We calculated the volume per atom, maximum atomic spin moment and formation energy of 6 crystals that contain gallium with PBE, using VASP 6.6.1, and collected the results in the table below. No calculation was needed for the mean atomic mass. It is fixed by each formula.

```
crystal	structure	volume per atom (Å³)	mean atomic mass (u)	max. spin moment of an atom (μB)	formation energy (eV/atom)
Ga3Ni5Sn2	Cmcm	14.6	74	0.0	-0.32
VMnGaNi	P-43m	12.1	59	0.0	-0.29
Ga2CoPd4	Pnma	14.5	89	1.5	-0.39
LaGa4Fe9B	I4/mcm	13.8	62	2.2	-0.21
Mg5Mn12Ga12	I-43m	15.4	56	3.1	-0.01
SrMnGa4Cu8	I4/mcm	15.2	66	3.4	-0.16
```

There is a clear tendency here. Where the maximum atomic spin moment is larger, the formation energy is usually higher too. Ga2CoPd4 and VMnGaNi are an exception. Ga2CoPd4 has a larger maximum atomic spin moment than VMnGaNi (1.5 μB and 0.0 μB), but a lower formation energy (-0.39 eV/atom and -0.29 eV/atom).